On the Fermi velocity and density of states near the Fermi level of crystals of two elements

Calculations with TPSS in Quantum ESPRESSO 7.5 were made for 15 crystals of two elements, and the Fermi velocity and density of states near the Fermi level obtained from them are listed below. The atomic positions and cells had been relaxed with PBE before the present calculations were made.

| crystal | structure | mean Fermi velocity (×10⁵ m/s) | DOS within 0.2 eV of the Fermi level (states/eV per atom) |
|---|---|---|---|
| CaSi | NiAs type | 9.45 | 0.3 |
| TaAl | P4/mmm | 5.91 | 0.4 |
| NiSi | NiAs type | 6.96 | 0.4 |
| TcN | zinc blende | 2.19 | 0.6 |
| NbMo | Cmmm | 7.49 | 0.6 |
| TaAl | R-3m | 4.71 | 0.6 |
| WSi2 | fluorite | 4.62 | 0.8 |
| CoPt | P4/mmm | 4.02 | 1.0 |
| IrRu | WC type | 5.12 | 1.0 |
| NiPt | P4/mmm | 3.47 | 1.3 |
| TiW | Cmmm | 4.00 | 1.4 |
| CaSi | rock salt | 3.05 | 1.9 |
| NaS | P6_3/mmc | 1.24 | 2.0 |
| NaS | zinc blende | 1.16 | 3.0 |
| CaSi | zinc blende | 1.36 | 3.2 |

The Fermi velocity and the density of states near the Fermi level largely ran against each other: a higher Fermi velocity usually came with a lower density of states near the Fermi level. One exception was CoPt: its Fermi velocity was higher than that of TcN (4.02 ×10⁵ m/s against 2.19 ×10⁵ m/s), yet its density of states near the Fermi level, 1.0 states/eV per atom, was higher than the 0.6 states/eV per atom of TcN. The comparison of NbMo with TaAl (P4/mmm) gave one more exception. In spite of the higher Fermi velocity of NbMo, 7.49 ×10⁵ m/s compared with 5.91 ×10⁵ m/s, its density of states near the Fermi level of 0.6 states/eV per atom was higher than the 0.4 states/eV per atom of TaAl (P4/mmm). The values of the Fermi velocity spanned the range between NaS (zinc blende), with 1.16 ×10⁵ m/s, and CaSi (NiAs type), with 9.45 ×10⁵ m/s.